## Maximum atomic spin moment and band gap on the k-point mesh of crystals of space group C2/m

Table of maximum atomic spin moment and band gap on the k-point mesh for 17 crystals of space group C2/m. The calculations were done in VASP with r2SCAN. The crystal structures were relaxed beforehand with PBE+U. A gap below 0.1 eV counts as zero.

| crystal | max. spin moment of an atom (μB) | gap on the k-point mesh (eV) |
|---|---|---|
| Li6V2CrF18 | 2.22 | 0.00 |
| Rb2K2Ni3O6 | 0.50 | 0.00 |
| Na2Ti7V2O19 | 1.00 | 0.47 |
| K2V9O19 | 1.43 | 0.00 |
| RbLiFeO2 | 3.52 | 1.79 |
| RbK7Co2O6 | 2.51 | 0.34 |
| MnCr4O10 | 3.29 | 0.00 |
| K4Co2NiO6 | 1.69 | 0.63 |
| CoNiMo2O8 | 2.69 | 1.21 |
| Ba2Mn3Pd7O14 | 4.38 | 0.22 |
| Rb2LiFe3F12 | 4.27 | 1.79 |
| Ca2Co3O5 | 2.45 | 0.63 |
| Li3Cr2FeO6 | 4.08 | 0.91 |
| Hf2MnTl2F14 | 4.64 | 0.15 |
| NaLi3Mn4O8 | 3.71 | 0.20 |
| La4NiO7 | 1.54 | 0.68 |
| LiV3Mn2O8 | 4.41 | 0.21 |

Sorting by band gap on the k-point mesh leaves the maximum atomic spin moment column without any clear trend. Hf2MnTl2F14 comes out with the largest maximum atomic spin moment, 4.64 μB. The smallest maximum atomic spin moment belongs to Rb2K2Ni3O6, at 0.50 μB. If we group the 5 crystals that contain manganese on their own, their maximum atomic spin moment averages 4.09 μB. The others average 2.33 μB.